### Table of density and volume per atom for a set of crystals that contain aluminium

The following table gives calculated values for 16 crystals that contain aluminium. The density and volume per atom were computed with LDA, and all runs were performed with SIESTA.

| crystal | structure | density (g/cm³) | volume per atom (Å³) |
|---|---|---|---|
| AlInSbP | R3m | 4.56 | 26.8 |
| AlIn3As4 | Pm | 5.27 | 26.4 |
| AlAuBr4 | R-3m | 6.35 | 23.7 |
| AlAs | wurtzite | 3.74 | 22.6 |
| LiAlSe2 | Pna2_1 | 3.57 | 22.3 |
| Al2AsP | P3m1 | 3.12 | 21.3 |
| AlAu | Fd-3m | 11.26 | 16.5 |
| TaAlPt2 | P4/mmm | 16.87 | 14.7 |
| Al2CuPt | P2/m | 9.54 | 13.6 |
| Al2CuIr | Cmme | 9.94 | 12.9 |
| BaAlAuH6 | F-43m | 5.48 | 12.4 |
| Na3Al3Ga2N6 | P-6 | 3.73 | 11.9 |
| Mn2AlCu | Pmmm | 7.11 | 11.7 |
| V2AlC | P6_3/mmc | 5.08 | 11.5 |
| Al4GaN5 | R3m | 3.95 | 10.4 |
| AlB6AsN6 | Fmm2 | 2.86 | 10.4 |

The highest density in the table belongs to TaAlPt2 (16.87 g/cm³), the lowest to AlB6AsN6 (2.86 g/cm³). For these crystals, density and volume per atom appear to vary independently of each other. Throughout, the density is computed from the mean atomic mass and the volume per atom: the former, in u, is divided by the latter, in Å³, and the quotient is multiplied by 1.6605 to yield g/cm³.

It should be stated that calculations of this kind do not establish whether all of these crystals can be made, and some of them exist only on paper.